**Calculated formation energy and lattice parameter a of crystals of space group P-6m2 that contain hydrogen**

The table lists formation energy and lattice parameter a for 6 crystals of space group P-6m2 that contain hydrogen, calculated with PBEsol in the unnamed plane-wave code.

```
crystal    formation energy (eV/atom)  a (Å)
La2HS2F                        -2.397   4.09
La2HSe2F                       -2.289   4.14
KCaLuH6                        -0.410   5.84
La2HSeSF                       -2.342   4.11
ScZn2Te3H                      -0.476   3.88
KZnInH6                         0.196   5.87
```

Where the formation energy is higher, the lattice parameter a is mostly larger as well. An exception is ScZn2Te3H: its formation energy is higher than that of La2HSeSF (-0.476 eV/atom against -2.342 eV/atom), but its lattice parameter a is smaller (3.88 Å against 4.11 Å).

Across the table, the lattice parameter a ranges from 3.88 Å for ScZn2Te3H to 5.87 Å for KZnInH6. Splitting the table into the 3 crystals that contain lanthanum and the rest gives a mean lattice parameter a of 4.11 Å for the first group and 5.20 Å for the second.